Table of Debye temperature and formation energy for crystals of space group F-43m

Below are 14 crystals of space group F-43m with their Debye temperature and formation energy. The values come from calculations with PBEsol, run in VASP 6.6.1.

```
crystal     elastic Debye temperature (K)  formation energy (eV/atom)
BaSrZrTiO6                         586.06                       -3.31
BaSrScTaO6                         532.72                       -3.29
Mg4ZrSnO8                          553.86                       -2.71
BaTaSbO6                           562.04                       -2.45
BeWO4                              347.52                       -2.36
ZrSi5N8                            879.67                       -1.09
LiAlPtSn                           208.59                       -0.56
LuInCuAu                           199.37                       -0.49
Li2InRh                            280.77                       -0.36
MnFePdSi                           425.61                       -0.30
Be5Co                             1017.04                       -0.19
ZnCoRuGe                           419.36                       -0.18
TaRuW2                             356.43                       -0.03
GeSn5N8                            544.57                        0.05
```

- The largest value of the formation energy is 0.05 eV/atom, for GeSn5N8. The smallest is -3.31 eV/atom, for BaSrZrTiO6.
- No clear tendency connects the formation energy with the Debye temperature in these crystals.
- The 5 crystals that contain oxygen have a mean formation energy of -2.82 eV/atom. The others have a mean of -0.35 eV/atom.